### Crystals of three elements: shear modulus and formation energy

Values of shear modulus and formation energy for 12 crystals of three elements are given below. They were computed with VASP using PBEsol.

<table>
<tr><th>crystal</th><th>structure</th><th>shear modulus (GPa)</th><th>formation energy (eV/atom)</th></tr>
<tr><td>LaYCl6</td><td>P-6</td><td>20.35</td><td>−2.4127</td></tr>
<tr><td>Al3RhIr2</td><td>P4/mmm</td><td>118.59</td><td>−0.9969</td></tr>
<tr><td>Sc3AlIr4</td><td>Im-3m</td><td>90.82</td><td>−0.9908</td></tr>
<tr><td>AgPd2Sn</td><td>P4/mmm</td><td>40.21</td><td>−0.3738</td></tr>
<tr><td>K4CdBi2</td><td>R-3m</td><td>5.44</td><td>−0.3436</td></tr>
<tr><td>Y3Mg2Tl</td><td>P-3m1</td><td>28.09</td><td>−0.2483</td></tr>
<tr><td>FeNiSe2</td><td>P-3m1</td><td>43.59</td><td>−0.2066</td></tr>
<tr><td>Ti3CoSi8</td><td>Pm-3m</td><td>30.41</td><td>−0.1958</td></tr>
<tr><td>In3SbP2</td><td>P3m1</td><td>25.71</td><td>−0.1052</td></tr>
<tr><td>ZnCN2</td><td>R-3m</td><td>32.69</td><td>−0.0561</td></tr>
<tr><td>TiTaW2</td><td>P4mm</td><td>74.97</td><td>−0.0183</td></tr>
<tr><td>Si2PbC3</td><td>I-4m2</td><td>120.46</td><td>0.4443</td></tr>
</table>

In this table, shear modulus does not follow formation energy in any clear way.